We calculate the band gap and volume per atom of 10 crystals of space group C2 that contain arsenic with PBEsol in VASP and collect the values in the table below. Unlike the other columns, the mean atomic mass follows directly from the formula.

| crystal | mean atomic mass (u) | band gap (eV) | volume per atom (Å³) |
|---|---|---|---|
| MgCdAs2O7 | 36.2 | 2.227 | 12.9 |
| Zn2Sn2SbAs2P | 83.8 | 0.000 | 25.7 |
| LuSbAs | 123.9 | 0.000 | 23.0 |
| MgZnAs2O7 | 32.0 | 2.401 | 11.8 |
| Al2Ga2In2SbAs5 | 76.6 | 0.263 | 25.5 |
| TaGaAs | 108.5 | 0.000 | 15.9 |
| Ga2In3As5 | 85.9 | 0.000 | 25.9 |
| Al8Sb4As3P | 59.9 | 1.103 | 25.5 |
| Zn2SnPbSb2As2 | 106.3 | 0.000 | 28.6 |
| MgHgAs2O7 | 44.2 | 1.553 | 12.8 |

A larger band gap tends to go with a smaller volume per atom. Al2Ga2In2SbAs5 breaks the pattern relative to TaGaAs. Its band gap is larger (0.263 eV against 0.000 eV), and still its volume per atom is larger (25.5 Å³ against 15.9 Å³). We split the table: the 3 crystals that contain oxygen average 12.5 Å³ in volume per atom, the others 24.3 Å³.